The table below lists maximum shift of a host atom and density of states near the Fermi level for 13 point defects in crystals that contain beryllium. All values were calculated with PBEsol in GPAW.

```
crystal,crystal structure,defect,max. shift of a host atom (Å),DOS within 0.4 eV of the Fermi level (states/eV per atom)
Be2Mo,P6_3/mmc,"Mo-on-Be antisite (site 1 of 2), cell of 36 atoms",0.1,0.311
TaVBe2B2,P-6m2,"Ta-on-Be antisite, cell of 24 atoms",0.3,0.379
Be3Ga,P-6m2,"Ga vacancy, cell of 47 atoms",0.1,0.224
MnBe2,P6_3/mmc,"Be vacancy (site 1 of 2), cell of 35 atoms",0.1,0.625
YNbBe2Si2,P-3m1,"B interstitial, +2% biaxial strain in the (0001) plane, cell of 25 atoms",0.3,0.272
Be4GaRe,F-43m,"Ga vacancy, cell of 23 atoms",0.1,0.402
BeGeAsP,R3m,"As vacancy, cell of 27 atoms",0.4,0.137
CaBe2Ge2,P4/nmm,"Be vacancy (4-fold site), cell of 29 atoms",0.1,0.217
Ta2Be,I4/mcm,"Be vacancy, cell of 23 atoms",0.1,0.793
TaBe12,I4/mmm,"Be vacancy (12-fold site), cell of 25 atoms",0.1,0.194
TiBe12,I4/mmm,"Be vacancy (10-fold site), cell of 25 atoms",0.1,0.222
BeCo2Si,Heusler,"Co-on-Be antisite, cell of 32 atoms",0.0,0.606
Ti3Be2Ga,P-3m1,"Ga-on-Be antisite, cell of 36 atoms",0.7,0.720
```

Sorting by density of states near the Fermi level doesn't bring the maximum shift of a host atom into any clear order. The density of states near the Fermi level ranges from 0.137 states/eV per atom for the As vacancy in BeGeAsP to 0.793 states/eV per atom for the Be vacancy in Ta2Be.